### Young's modulus and bulk modulus of crystals that contain aluminium

The table lists the Young's modulus and bulk modulus of 6 crystals that contain aluminium, calculated with BLYP in SIESTA.

<table>
<tr><th>crystal</th><th>Young's modulus (GPa)</th><th>bulk modulus (GPa)</th></tr>
<tr><td>AlN (rock salt)</td><td>454.7</td><td>224</td></tr>
<tr><td>AlN (NiAs type)</td><td>371.7</td><td>218</td></tr>
<tr><td>AlN (wurtzite)</td><td>309.2</td><td>181</td></tr>
<tr><td>AlB2PN2 (P3m1)</td><td>257.8</td><td>180</td></tr>
<tr><td>AlNi (CsCl type)</td><td>153.1</td><td>142</td></tr>
<tr><td>Al4AsP3 (R3m)</td><td>115.1</td><td>70</td></tr>
</table>

The Young's modulus is highest for AlN (rock salt) and lowest for Al4AsP3. Every crystal holds the same rank in bulk modulus as in Young's modulus.